Computed elastic constant C44, density and mean nearest-neighbour distance across crystals of two elements

Calculations with PBE+D3, carried out in GPAW 26.7.0, give the elastic constant C44, density and mean nearest-neighbour distance of the 8 crystals of two elements listed below.

```
crystal    structure  C44 (GPa)  density (g/cm³)  mean nearest-neighbour distance (Å)
CaHg       CsCl type      28.84             7.55                                 3.25
LiPb       CsCl type      17.17             8.16                                 3.05
InSb        wurtzite      16.36             5.59                                 2.83
GaSb        wurtzite      23.58             5.43                                 2.67
SrO        rock salt      52.55             5.00                                 2.58
GaAs     zinc blende      52.19             5.11                                 2.48
ZnS         wurtzite      28.62             4.15                                 2.33
SiC           P6_3mc     161.40             3.19                                 1.89
```

At one end of the range lies SiC, with an elastic constant C44 of 161.40 GPa. At the other lies InSb, with 16.36 GPa. In most cases, a crystal with a higher density has a lower elastic constant C44. CaHg and GaSb run against this tendency: the density of CaHg is higher (7.55 g/cm³ against 5.43 g/cm³), yet its elastic constant C44 is higher (28.84 GPa against 23.58 GPa). Likewise, GaAs has a higher density than ZnS (5.11 g/cm³ versus 4.15 g/cm³), while its elastic constant C44 is higher, with 52.19 GPa for GaAs against 28.62 GPa for ZnS.